Using the unnamed code at the r2SCAN+D4 level, we obtain the mean nearest-neighbour distance and minimum direct gap of 9 crystals that contain mercury, listed in the table.

\begin{tabular}{lrrr}
\hline
crystal & structure & mean nearest-neighbour distance (Å) & minimum direct gap (eV) \\
\hline
Cd5HgTe4Se2 & P3m1 & 2.746 & 0.434 \\
HgTe & P3\_221 & 2.719 & 0.983 \\
CdHgS2 & R3m & 2.542 & 0.531 \\
MgCdHg3S5 & Imm2 & 2.516 & 0.757 \\
ZnHgSe2 & Pna2\_1 & 2.497 & 0.542 \\
HgH4C3I2N & P-1 & 1.559 & 2.612 \\
HgH4C3Br2N & P-1 & 1.516 & 2.951 \\
HgH4C3NCl2 & P-1 & 1.482 & 3.071 \\
HgH4C3NF2 & P-1 & 1.430 & 2.797 \\
\hline
\end{tabular}

HgH4C3NCl2 has the largest minimum direct gap in the table (3.071 eV), and Cd5HgTe4Se2 has the smallest minimum direct gap (0.434 eV). Crystals with a larger mean nearest-neighbour distance mostly have a smaller minimum direct gap. A comparison of HgTe and ZnHgSe2 runs against this tendency. HgTe has the larger mean nearest-neighbour distance of the two (2.719 Å against 2.497 Å), while its minimum direct gap (0.983 eV) is larger than that of ZnHgSe2 (0.542 eV). For the 4 crystals that contain carbon, the mean minimum direct gap is 2.858 eV, compared with 0.649 eV for the rest.